**Table of maximum gap near the Fermi level and defect formation energy for point defects in crystals that contain chlorine**

The table lists the maximum gap near the Fermi level and defect formation energy of 10 point defects in crystals that contain chlorine, calculated with PBEsol in VASP 6.6.1.

| crystal | crystal structure | defect | max. gap near the Fermi level (eV) | defect formation energy (eV) |
|---|---|---|---|---|
| Rb3Cr2Cl9 | P6_3/mmc | Cl vacancy (5-fold site), cell of 27 atoms | 0.4 | 2.274 |
| SrLa2P2Cl2 | Cc | P interstitial, cell of 29 atoms | 0.5 | 1.297 |
| NaMnCl3 | R-3 | Cl vacancy, cell of 29 atoms | 1.5 | 3.633 |
| RbKTiCl6 | F-43m | K-on-Rb antisite, cell of 36 atoms | 2.1 | 0.132 |
| K3I2Cl | C2/m | I vacancy, +2.4% biaxial strain in the (11-20) plane, cell of 23 atoms | 2.9 | 3.664 |
| K4Br3Cl | Im-3m | K interstitial, cell of 33 atoms | 4.0 | 2.760 |
| KCl | Immm | Cl vacancy, −1% biaxial strain in the (110) plane, cell of 31 atoms | 4.2 | 4.447 |
| BaClF | P4/nmm | F vacancy, cell of 23 atoms | 4.2 | 6.337 |
| Na6BrCl5 | C2/m | Na vacancy (next to 1 Br and 5 Cl), cell of 35 atoms | 4.7 | 4.766 |
| Cs2NaCl3 | P-3m1 | Na vacancy, cell of 23 atoms | 4.7 | 4.765 |

A higher defect formation energy mostly goes with a larger maximum gap near the Fermi level in these crystals. An exception is the Cl vacancy in Rb3Cr2Cl9: its defect formation energy is higher than that of the K-on-Rb antisite in RbKTiCl6 (2.274 eV against 0.132 eV), yet its maximum gap near the Fermi level is smaller (0.4 eV against 2.1 eV). Extremes of defect formation energy: maximum 6.337 eV (the F vacancy in BaClF), minimum 0.132 eV (the K-on-Rb antisite in RbKTiCl6).